### Bismuth-doped crystals: substitution energy and distance to the site's neighbours

The table lists the substitution energy and distance to the site's neighbours of 14 bismuth-doped crystals, calculated with PBE in Quantum ESPRESSO 7.5.

| crystal | crystal structure | defect | substitution energy (eV) | mean distance to neighbours (Å) |
|---|---|---|---|---|
| MgCu2Sn | P6_3/mmc | Bi-doped, cell of 24 atoms | 0.662 | 3.078 |
| Ir3WO8 | Immm | Bi-doped, cell of 24 atoms | -0.460 | 2.239 |
| TiSnS4 | Imma | Bi-doped, cell of 36 atoms | 0.529 | 2.780 |
| Mg3Zn2CdO6 | P3m1 | Bi-doped, cell of 36 atoms | 4.806 | 2.299 |
| HfSi2SnO8 | I-4m2 | Bi-doped, cell of 48 atoms | 2.060 | 2.323 |
| ZrTi2Pb3O9 | P4mm | Bi-doped, cell of 30 atoms | 1.386 | 2.322 |
| Cd2TeSe | P3m1 | Bi-doped, cell of 36 atoms | 1.826 | 2.880 |
| GeSe2 | – | Bi-doped, sheet, cell of 36 atoms | 0.169 | 2.876 |
| SrLi2HfGe2 | P-62m | Bi-doped, cell of 36 atoms | -0.220 | 2.802 |
| MoS2 | – | Bi-doped, sheet, cell of 36 atoms | 5.655 | 2.702 |
| InCo3SnS2 | R-3m | Bi-doped, cell of 28 atoms | 0.793 | 2.719 |
| ZrTiPb2O6 | P4mm | Bi-doped, cell of 40 atoms | 1.197 | 2.297 |
| CaMn2Sb2 | P-3m1 | Bi-doped, cell of 30 atoms | 0.570 | 2.799 |
| Sn3Se4S2 | – | Bi-doped, sheet, cell of 27 atoms | 0.968 | 2.813 |

Bi-doped MoS2 has the highest substitution energy, 5.655 eV, and Bi-doped Ir3WO8 the lowest, -0.460 eV. The substitution energy does not follow the distance to the site's neighbours in any clear way here. For Bi-doped Mg3Zn2CdO6, distance to the site's neighbours 2.299 Å and substitution energy 4.806 eV, for Bi-doped ZrTi2Pb3O9, 2.322 Å and 1.386 eV: close in distance to the site's neighbours, clearly apart in substitution energy. All defects are neutral. Their energies assume that atoms are exchanged with the pure elements.